Listed below are the mean nearest-neighbour distance and density of 9 crystals of space group Immm. The values were calculated with LAMMPS at the rigid-ion Morse level.

```json
[
  {"crystal": "TiSi3O8", "mean nearest-neighbour distance (Å)": 1.83, "density (g/cm³)": 4.055},
  {"crystal": "SrMg2O3", "mean nearest-neighbour distance (Å)": 2.13, "density (g/cm³)": 4.096},
  {"crystal": "Mg4ZnO5", "mean nearest-neighbour distance (Å)": 2.11, "density (g/cm³)": 4.271},
  {"crystal": "ZrSi3O8", "mean nearest-neighbour distance (Å)": 1.84, "density (g/cm³)": 4.408},
  {"crystal": "Si2GeSnO8", "mean nearest-neighbour distance (Å)": 1.84, "density (g/cm³)": 5.481},
  {"crystal": "TiGe3O8", "mean nearest-neighbour distance (Å)": 1.90, "density (g/cm³)": 5.639},
  {"crystal": "ZrGe3O8", "mean nearest-neighbour distance (Å)": 1.91, "density (g/cm³)": 5.875},
  {"crystal": "SiGe3Sn4O16", "mean nearest-neighbour distance (Å)": 1.89, "density (g/cm³)": 6.438},
  {"crystal": "ZrSn3O8", "mean nearest-neighbour distance (Å)": 2.05, "density (g/cm³)": 6.533}
]
```

The upper end of the density range is occupied by ZrSn3O8 (6.533 g/cm³) and the lower end by TiSi3O8 (4.055 g/cm³). The density and the mean nearest-neighbour distance of the listed crystals do not appear to be correlated in any clear way. The density increases monotonically in the series ZrSi3O8 4.408 g/cm³, ZrGe3O8 5.875 g/cm³, ZrSn3O8 6.533 g/cm³, which differs only in one element taken from successive periods of the same group. The mean density is 6.151 g/cm³ for the 3 members that contain tin and 4.724 g/cm³ for the remainder of the set.